## Change in volume per atom and gap between filled and empty levels of antimony-doped crystals that contain arsenic

Below are the change in volume per atom and gap between filled and empty levels of 14 antimony-doped crystals that contain arsenic. They were calculated with GPAW, using PBEsol.

```json
[
  {"crystal": "Al5AsP4", "crystal structure": "I-4m2", "defect": "Sb-doped, cell of 30 atoms", "change in volume (%)": 2.342, "gap between filled and empty levels (eV)": 1.27},
  {"crystal": "Al4As2PN", "crystal structure": "Cm", "defect": "Sb-doped, cell of 32 atoms", "change in volume (%)": 2.207, "gap between filled and empty levels (eV)": 0.00},
  {"crystal": "Ga5BAs6", "crystal structure": "Pmm2", "defect": "Sb-doped, cell of 24 atoms", "change in volume (%)": 1.950, "gap between filled and empty levels (eV)": 0.23},
  {"crystal": "Al5GaAs6", "crystal structure": "Pmm2", "defect": "Sb-doped, cell of 24 atoms", "change in volume (%)": 1.948, "gap between filled and empty levels (eV)": 1.07},
  {"crystal": "Al2GaAs3", "crystal structure": "P3m1", "defect": "Sb-doped, cell of 24 atoms", "change in volume (%)": 1.913, "gap between filled and empty levels (eV)": 0.88},
  {"crystal": "BAs", "crystal structure": "zinc blende", "defect": "Sb-doped, cell of 32 atoms", "change in volume (%)": 1.760, "gap between filled and empty levels (eV)": 1.05},
  {"crystal": "GaAlAs2", "crystal structure": "R3m", "defect": "Sb-doped, cell of 28 atoms", "change in volume (%)": 1.615, "gap between filled and empty levels (eV)": 0.84},
  {"crystal": "Al4AsP3", "crystal structure": "R3m", "defect": "Sb-doped, cell of 32 atoms", "change in volume (%)": 1.563, "gap between filled and empty levels (eV)": 0.75},
  {"crystal": "Al4As3P", "crystal structure": "Pmm2", "defect": "Sb-doped, cell of 32 atoms", "change in volume (%)": 1.499, "gap between filled and empty levels (eV)": 1.12},
  {"crystal": "RbZn4As3", "crystal structure": "P4/mmm", "defect": "Sb-doped, cell of 32 atoms", "change in volume (%)": 1.479, "gap between filled and empty levels (eV)": 0.00},
  {"crystal": "GaAs", "crystal structure": "zinc blende", "defect": "Sb-doped, cell of 32 atoms", "change in volume (%)": 1.421, "gap between filled and empty levels (eV)": 0.30},
  {"crystal": "CdAs2", "crystal structure": "I4_122", "defect": "Sb-doped, cell of 24 atoms", "change in volume (%)": 1.370, "gap between filled and empty levels (eV)": 0.23},
  {"crystal": "AlAs", "crystal structure": "wurtzite", "defect": "Sb-doped, cell of 48 atoms", "change in volume (%)": 1.003, "gap between filled and empty levels (eV)": 1.56},
  {"crystal": "Ga3InAs4", "crystal structure": "P3m1", "defect": "Sb-doped, cell of 48 atoms", "change in volume (%)": 0.900, "gap between filled and empty levels (eV)": 0.00}
]
```

No clear relation between change in volume per atom and gap between filled and empty levels was seen in this table. A similar change in volume per atom did not mean a similar gap between filled and empty levels: Sb-doped Ga5BAs6 and Sb-doped Al5GaAs6 had 1.950 % and 1.948 %, yet 0.23 eV and 1.07 eV.